The following table reports calculated Debye temperature, elastic constant C12 and shear modulus for 12 crystals of space group P4/mmm. The calculations were made with PBEsol, and the unnamed code was used throughout.

```
crystal,elastic Debye temperature (K),C12 (GPa),shear modulus (GPa)
SrCaSn2O6,548,84,88.8
TaVAl6,591,100,107.6
Mn4Co3Ni,521,166,103.7
Al2PtW,361,86,86.5
GaPd5P,367,179,74.6
NbMoSi4,705,150,160.4
ZrTi2VN4,824,222,177.3
SiGePb6O2,177,39,22.2
Ba2AlSbO6,561,96,107.1
TaAlC2,664,176,179.0
Ca3MgO4,701,66,84.1
ZrCrCN,731,179,157.1
```

The shear modulus generally increases with the Debye temperature. Where the Debye temperature is higher, the shear modulus is for the most part higher too. Compare Ca3MgO4 and Mn4Co3Ni: the Debye temperature is higher for Ca3MgO4 (701 K against 521 K), whereas the shear modulus of Ca3MgO4 is lower (84.1 GPa against 103.7 GPa). This does not follow the tendency. The 4 crystals that contain oxygen have a mean shear modulus of 75.5 GPa, while the remaining crystals have a mean of 130.8 GPa.